Listed are 15 silver-doped crystals with their distance to the site's neighbours, change in volume per atom and substitution energy, as calculated in UPET with PET-MAD-S 1.6.

| crystal | crystal structure | defect | mean distance to neighbours (Å) | change in volume (%) | substitution energy (eV) |
|---|---|---|---|---|---|
| Mg2Sc | P6_3/mmc | Ag-doped, cell of 24 atoms | 3.170 | -1.696 | -0.04 |
| SnPbTeS | R3m | Ag-doped, cell of 28 atoms | 3.049 | -2.575 | 0.97 |
| Li7Mg | P-6m2 | Ag-doped, cell of 48 atoms | 2.946 | -2.150 | -0.35 |
| MgAl7 | R-3m | Ag-doped, cell of 32 atoms | 2.906 | -0.986 | -0.46 |
| LaIn5Ir | P4/mmm | Ag-doped, cell of 28 atoms | 2.855 | 1.283 | 1.27 |
| CuAuSn2 | R3 | Ag-doped, cell of 24 atoms | 2.795 | 0.013 | 0.52 |
| Mo | bcc | Ag-doped, cell of 32 atoms | 2.791 | -0.012 | 1.96 |
| W | bcc | Ag-doped, cell of 32 atoms | 2.791 | 0.177 | 2.44 |
| Ir3W | P6_3/mmc | Ag-doped, cell of 24 atoms | 2.775 | 0.592 | 2.20 |
| Al3Pd2 | C2/m | Ag-doped, −1.5% biaxial strain in the (11-20) plane, cell of 30 atoms | 2.716 | 0.478 | 1.91 |
| CuSe2 | Pnnm | Ag-doped, cell of 24 atoms | 2.713 | 2.406 | 0.21 |
| V | bcc | Ag-doped, cell of 54 atoms | 2.679 | 0.365 | 0.77 |
| GaCd2CuS4 | I-42m | Ag-doped, cell of 40 atoms | 2.551 | 1.419 | 0.18 |
| Cu2ZnSnS4 | I-42m | Ag-doped, cell of 40 atoms | 2.505 | 1.451 | 0.49 |
| Ti4O5 | I4/m | Ag-doped, cell of 36 atoms | 2.326 | 2.868 | 4.24 |

- A tendency showed between distance to the site's neighbours and change in volume per atom: as one rose, the other mostly fell.
- Ag-doped LaIn5Ir and Ag-doped V did not fit the tendency. Ag-doped LaIn5Ir had the larger distance to the site's neighbours, 2.855 Å against 2.679 Å, and still the larger change in volume per atom, 1.283 % against 0.365 %.
- In change in volume per atom, the table spanned -2.575 % (Ag-doped SnPbTeS) to 2.868 % (Ag-doped Ti4O5).
- The 3 crystals that contain magnesium had a mean change in volume per atom of -1.611 %, the others one of 0.705 %.

The energies listed are for neutral defects, where atoms were exchanged with the pure elements.